## Films that contain titanium: density of states near the Fermi level and mean nearest-neighbour distance

The table lists the density of states near the Fermi level and mean nearest-neighbour distance of 11 films that contain titanium. All values were calculated with LDA in CP2K.

| crystal | crystal structure | film | DOS within 0.2 eV of the Fermi level (states/eV per atom) | mean nearest-neighbour distance (Å) |
|---|---|---|---|---|
| ScTiN2(010) | Pmmn | 8.8 Å | 0.196 | 2.0681 |
| ZrTiMo2C4(010) | C2/m | 4.6 Å | 0.414 | 2.0652 |
| Ti5Si3C2(010) | – | 9 Å, C at the surface | 0.500 | 2.1078 |
| ZrTiSi2Ge2(110) | F222 | 4.3 Å | 0.507 | 2.5235 |
| Ti2SiGe(100) | C2/m | 4.3 Å | 0.523 | 2.5891 |
| TiNiSi2(100) | Pmmn | 7.7 Å | 0.535 | 2.3025 |
| Ti2CO(11-20) | R-3m | 6.0 Å | 0.568 | 2.0067 |
| TiCu(001) | P4/nmm | 17.5 Å | 0.913 | 2.5359 |
| Ti2AlMo(110) | Heusler | 8.9 Å | 1.003 | 2.6181 |
| TiSi(100) | Cmmm | 3.6 Å | 1.018 | 2.6532 |
| TiMo(010) | Cmmm | 9.3 Å | 1.067 | 2.6062 |

The mean nearest-neighbour distance is largest for TiSi(100), with 2.6532 Å. It is smallest for Ti2CO(11-20), with 2.0067 Å. A larger mean nearest-neighbour distance usually goes with a higher density of states near the Fermi level here. This is a tendency, not a strict rule. Ti5Si3C2(010) and Ti2CO(11-20) do not fit the tendency. The mean nearest-neighbour distance is 2.1078 Å for Ti5Si3C2(010) and 2.0067 Å for Ti2CO(11-20). The density of states near the Fermi level is 0.500 states/eV per atom for Ti5Si3C2(010) and 0.568 states/eV per atom for Ti2CO(11-20), so the density of states near the Fermi level of Ti5Si3C2(010) is lower. Ti2SiGe(100) and TiMo(010) match closely in mean nearest-neighbour distance (2.5891 Å, 2.6062 Å). Their density of states near the Fermi level values of 0.523 states/eV per atom and 1.067 states/eV per atom do not.